In the following table, 6 crystals that contain niobium are compared by their density of states near the Fermi level and mean nearest-neighbour distance. These values come from calculations with HSE06 in the unnamed code.

| crystal | structure | DOS within 0.2 eV of the Fermi level (states/eV per atom) | mean nearest-neighbour distance (Å) |
|---|---|---|---|
| NbMo | CsCl type | 0.50 | 2.7743 |
| NbNi2Si2 | I4/mmm | 0.29 | 2.3339 |
| BaNbO3 | cubic perovskite | 0.21 | 2.2094 |
| NbMoN2 | P-6m2 | 0.38 | 2.1795 |
| Li2NbF6 | P-31m | 1.08 | 1.9930 |
| TaNb3CN3 | P3m1 | 0.24 | 1.9877 |

- NbMo has the largest mean nearest-neighbour distance in the table (2.7743 Å), while the smallest mean nearest-neighbour distance belongs to TaNb3CN3 (1.9877 Å).
- The mean nearest-neighbour distance and the density of states near the Fermi level do not seem to be related in any clear way for these crystals.
- Although the mean nearest-neighbour distance of Li2NbF6 (1.9930 Å) is almost equal to that of TaNb3CN3 (1.9877 Å), the density of states near the Fermi level differs clearly: 1.08 states/eV per atom against 0.24 states/eV per atom.